The table below lists the minimum direct gap and electron affinity of 8 films that contain copper, calculated with PBEsol in SIESTA. Prior to these calculations, all structures were relaxed with r2SCAN.

| crystal | crystal structure | film | minimum direct gap (eV) | electron affinity (eV) |
|---|---|---|---|---|
| Cu2GeS3(100) | Imm2 | 5.6 Å | 0.24 | 5.0 |
| CuSbS2(100) | Pnma | 15.0 Å | 0.59 | 4.8 |
| Cu2O(111) | Pn-3m | 7.2 Å | 0.60 | 4.2 |
| Cu2GeSe3(100) | Imm2 | 4.0 Å | 0.81 | 4.1 |
| Cu2SiTe3(100) | Imm2 | 4.2 Å | 0.87 | 3.8 |
| Cu2S(001) | P4_32_12 | 7.8 Å | 1.41 | 3.6 |
| LuZnCuAs2(11-20) | P3m1 | 4.0 Å | 1.52 | 3.2 |
| CaCuP(11-20) | P6_3/mmc | 4.0 Å | 1.32 | 2.4 |

Among the crystals in the table, LuZnCuAs2(11-20) has the largest minimum direct gap, at 1.52 eV, and Cu2GeS3(100) has the smallest minimum direct gap, at 0.24 eV. In the majority of cases, the crystals of larger minimum direct gap are those of smaller electron affinity. Cu2S(001) and CaCuP(11-20) go against this tendency. Cu2S(001) has the larger minimum direct gap of the two (1.41 eV against 1.32 eV). Yet its electron affinity is larger: 3.6 eV against 2.4 eV.